Here we collect the mean nearest-neighbour distance and band gap of 10 crystals that contain strontium. The values come from calculations with revPBE, run in GPAW 26.7.0. Unlike the other columns, the mean atomic mass is not computed. It is fixed by the formula.

```
crystal           structure  mean atomic mass (u)  mean nearest-neighbour distance (Å)  band gap (eV)
SrTiO3     cubic perovskite                  36.7                                2.149            1.8
SrHfAl2O6            P4/mmm                  41.6                                2.008            2.2
BaSrTi2O6             Fm-3m                  41.7                                2.174            1.8
SrF2               fluorite                  41.9                                2.572            6.8
SrZrO3     cubic perovskite                  45.4                                2.268            3.3
SrCaSn2O6             Fm-3m                  46.1                                2.223            1.1
SrSnO3     cubic perovskite                  50.9                                2.235            0.9
Sr2TiPbO6             Fm-3m                  52.6                                2.182            1.6
SrCaCd2             Heusler                  88.1                                3.481            0.0
SrCd              CsCl type                 100.0                                3.578            0.0
```

The mean atomic mass tends to fall as the band gap rises. When the band gap is larger, the mean atomic mass is mostly lower. SrF2 and SrTiO3 break the pattern. The band gap is 6.8 eV for SrF2 and 1.8 eV for SrTiO3. The mean atomic mass is 41.9 u for SrF2 and 36.7 u for SrTiO3, so that of SrF2 is higher.

Calculated with revPBE, band gaps tend to be smaller than measured values.